# Table of band gaps for crystals of space group Cm

Calculations with HSE06, carried out in the unnamed plane-wave code, gave the band gaps of 8 crystals of space group Cm shown in the table. The geometries used here were taken from earlier relaxations with r2SCAN. The values of mean atomic mass were taken from the formulas and were not part of the computed results.

```
crystal    band gap (eV)  mean atomic mass (u)
AlIn4Sb5            0.64                   110
VAlMoGe3            0.00                    65
Y7AlN8              2.15                    48
NbVO5               3.24                    32
ZrHfTi2O8           5.06                    41
AlGa7N8             3.48                    39
Ga6Sb5As            0.26                    92
MgZnCdO3            2.15                    42
```

Among these crystals, the band gap reached its maximum of 5.06 eV for ZrHfTi2O8 and its minimum of 0.00 eV for VAlMoGe3. When the crystals were compared pairwise, the one with the higher mean atomic mass usually had the smaller band gap. Compared with VAlMoGe3, AlIn4Sb5 had a higher mean atomic mass (110 u against 65 u) but a larger band gap (0.64 eV against 0.00 eV), contrary to the trend. ZrHfTi2O8 and NbVO5 were also an exception: ZrHfTi2O8 had the higher mean atomic mass (41 u against 32 u), yet its band gap was larger than that of NbVO5 (5.06 eV against 3.24 eV).